**Crystals of two elements: density of states near the Fermi level and volume per atom**

Below are the density of states near the Fermi level and volume per atom of 12 crystals of two elements. None of these values is measured: each was calculated with r2SCAN, using VASP 6.6.1.

| crystal | structure | DOS within 0.2 eV of the Fermi level (states/eV per atom) | volume per atom (Å³) |
|---|---|---|---|
| Ni3Te4 | C2/m | 0.564 | 20.340 |
| InBi2 | P6/mmm | 0.496 | 31.341 |
| LaI | NiAs type | 0.481 | 33.445 |
| HfP | rock salt | 0.403 | 17.742 |
| Si3C | R-3m | 0.371 | 15.330 |
| NbSi2 | P6_422 | 0.351 | 14.543 |
| ReB2 | Pmmn | 0.273 | 9.177 |
| Hg4Pt | Im-3m | 0.182 | 25.054 |
| Ag8S | Immm | 0.157 | 19.359 |
| LiAl | Fd-3m | 0.134 | 15.939 |
| GePb | wurtzite | 0.110 | 31.794 |
| TiS2 | P4_2/mnm | 0.074 | 19.641 |

The density of states near the Fermi level ranges from 0.074 states/eV per atom for TiS2 to 0.564 states/eV per atom for Ni3Te4. In this table there is no clear relation between the volume per atom and the density of states near the Fermi level. Although the volume per atom of InBi2 (31.341 Å³) is almost equal to that of GePb (31.794 Å³), their densities of states near the Fermi level differ clearly, at 0.496 states/eV per atom and 0.110 states/eV per atom.